### Surface energy and band gap of films that contain gallium

Quantum ESPRESSO was used with PBE for all entries. The table holds surface energy and band gap. It covers 11 films that contain gallium.

\begin{tabular}{lrrrr}
\hline
crystal & crystal structure & film & surface energy (J/m²) & band gap (eV) \\
\hline
GaP(0001) & R-3m & 19.3 Å & 1.440 & 0.00 \\
GaCuSe2(110) & I-42d & 6.0 Å & 0.298 & 0.78 \\
Ga2CO(11-20) & P3m1 & 6.7 Å & 1.038 & 0.00 \\
AlGaInAs3(010) & Cm & 8.3 Å & 0.539 & 1.22 \\
Ga2Ge2O7(001) & C2/c & 4.6 Å & 0.873 & 2.70 \\
Sc5GaN6(100) & C2/m & 6.8 Å & 1.077 & 0.67 \\
Ga2InN3(010) & Cm & 15.0 Å & 1.400 & 0.72 \\
GaBPN(11-20) & R3m & 9.6 Å & 1.199 & 0.94 \\
AlGa4As5(11-20) & R3m & 6.1 Å & 0.625 & 0.34 \\
AlGa2N3(11-20) & P3m1 & 4.8 Å & 1.949 & 1.27 \\
GaSb(110) & P4/mmm & 5.8 Å & 0.230 & 0.00 \\
\hline
\end{tabular}

AlGa2N3(11-20) has the highest surface energy in the table, at 1.949 J/m². GaSb(110) has the lowest, at 0.230 J/m². The band gap and the surface energy show no clear relation in this table.